For 7 crystals of space group Ccce that contain tin, the lattice parameter a and lattice parameter b were calculated with r2SCAN, using VASP 6.6.1. The results are collected in the table that follows. Unlike the other columns, the mean atomic mass was not calculated but derived from each formula.

```
crystal  mean atomic mass (u)  a (Å)    b (Å)
PdSn4                  116.25  6.458  11.5721
IrSn4                  133.41  6.346  11.6580
PtSn4                  133.98  6.451  11.4665
AgSn4                  116.54  6.481  12.2188
AuSn4                  134.36  6.581  11.8891
NiSn4                  106.71  6.267  11.5309
CuSn4                  107.68  6.318  12.0761
```

There is a general tendency for the mean atomic mass to be higher where the lattice parameter a is larger. One departure from the rule concerns PdSn4 and IrSn4. Although PdSn4 has the larger lattice parameter a (6.458 Å, compared with 6.346 Å), its mean atomic mass of 116.25 u is lower than the 133.41 u of IrSn4. Replacing one element by its heavier neighbours in the same group does not move the lattice parameter a in a single direction: NiSn4 6.267 Å, PdSn4 6.458 Å, PtSn4 6.451 Å.